Crystals of space group I-42d and their calculated Poisson's ratio and melting point

Calculations with r2SCAN, carried out in VASP 6.6.1, provide the Poisson's ratio and melting point of the 7 crystals of space group I-42d listed in the table below. Melting was simulated with a machine-learned potential, and the result corrected to r2SCAN.

```
crystal  Poisson's ratio  melting point (K)
CdSiP2             0.280            1377.74
InAgS2             0.384            1203.80
GaAgSe2            0.363            1111.63
CdGeP2             0.276            1067.55
MgGeAs2            0.289             991.75
CdSnP2             0.291             965.66
AgInTe2            0.345             919.92
```

Among these crystals, the Poisson's ratio is highest for InAgS2 (0.384) and lowest for CdGeP2 (0.276). For the crystals considered here, the melting point and the Poisson's ratio vary largely independently of each other. A mean Poisson's ratio of 0.364 is found for the 3 crystals that contain silver, compared with 0.284 for the rest of the table. The Poisson's ratio does not vary monotonically along CdSiP2 0.280, CdGeP2 0.276, CdSnP2 0.291, although only one element descends a group in this series.